Crystals of space group Cm: calculated shear modulus, volume per atom and formation energy

We report the shear modulus, volume per atom and formation energy of 10 crystals of space group Cm, calculated at the MACE-MPA-0+D3(BJ) level with MACE 0.3.16.

\begin{tabular}{lrrr}
\hline
crystal & shear modulus (GPa) & volume per atom (Å³) & formation energy (eV/atom) \\
\hline
Mg3Zn2CdO6 & 35.0 & 12.6 & -2.1260 \\
BiSb3Te4Se2 & 17.8 & 30.5 & -0.2410 \\
Mo3SeS5 & 46.0 & 18.0 & -0.9451 \\
Ga2TeSe & 14.8 & 26.9 & -0.4299 \\
ZnCd3TeSe2S & 14.2 & 27.7 & -0.5477 \\
Bi2Sb4Te9 & 17.8 & 32.4 & -0.1794 \\
Ba2ZrHf3Sn2O12 & 59.8 & 14.7 & -3.1466 \\
Y7AlN8 & 52.7 & 16.1 & -1.6408 \\
As2Se2S & 14.1 & 23.6 & -0.1478 \\
Hf2SeS3 & 25.7 & 22.1 & -1.6236 \\
\hline
\end{tabular}

Among these crystals, Ba2ZrHf3Sn2O12 has the highest shear modulus (59.8 GPa) and As2Se2S the lowest (14.1 GPa). Crystals with a higher shear modulus tend to have a lower formation energy. Compare Bi2Sb4Te9 and ZnCd3TeSe2S: the shear modulus is higher for Bi2Sb4Te9 (17.8 GPa against 14.2 GPa), while the formation energy of Bi2Sb4Te9 is higher (-0.1794 eV/atom against -0.5477 eV/atom). For the 4 crystals that contain tellurium, the shear modulus averages 16.1 GPa. The other crystals average 38.9 GPa. Calculations of this kind do not show whether all of these crystals can be made, and some of them exist only on paper.